This table brings together the distance to the site's neighbours and change in volume per atom of 10 point defects in crystals that contain oxygen. The numbers come from calculations with PET-OMat-S+D3(BJ) in UPET.

| crystal | crystal structure | defect | mean distance to neighbours (Å) | change in volume (%) |
|---|---|---|---|---|
| ZnO | wurtzite | 12.5% Al | 1.81 | 0.1 |
| BaSrTi2O6 | P4mm | 4.17% N | 1.86 | 0.2 |
| Li8HfO6 | R-3 | 16.7% N | 2.07 | 2.9 |
| Cu2O | Pn-3m | 3.12% Ge | 2.10 | 0.6 |
| ZrHfO4 | P-4m2 | Sb-doped, cell of 24 atoms | 2.10 | 0.9 |
| SiO2 | C2/c | Br-doped, cell of 36 atoms | 2.34 | 7.3 |
| MgSnO2 | Cm | F-doped, cell of 32 atoms | 2.35 | 1.9 |
| Y2TaNbO8 | C2 | Ca-doped, cell of 24 atoms | 2.42 | 1.1 |
| SrTiO3 | I4/mcm | 4.17% Br | 2.43 | 5.6 |
| SnO | Pmn2_1 | Cl-doped, cell of 32 atoms | 2.78 | 4.1 |

- Cl-doped SnO stands out with the largest distance to the site's neighbours in the table (2.78 Å), and ZnO with 12.5% Al has the smallest distance to the site's neighbours (1.81 Å).
- The distance to the site's neighbours and the change in volume per atom follow each other fairly well. A larger distance to the site's neighbours usually means a larger change in volume per atom.
- Not every crystal fits, though. Ca-doped Y2TaNbO8 has a distance to the site's neighbours of 2.42 Å against 2.07 Å for Li8HfO6 with 16.7% N, but its change in volume per atom, at 1.1 %, is smaller than the 2.9 % of Li8HfO6 with 16.7% N.
- Cl-doped SnO and Br-doped SiO2 break the pattern as well: Cl-doped SnO has the larger distance to the site's neighbours (2.78 Å against 2.34 Å), yet its change in volume per atom is smaller than that of Br-doped SiO2 (4.1 % against 7.3 %).
- Take Br-doped SiO2 and F-doped MgSnO2. Their distance to the site's neighbours is almost the same, 2.34 Å and 2.35 Å, but the change in volume per atom comes out clearly different, 7.3 % and 1.9 %.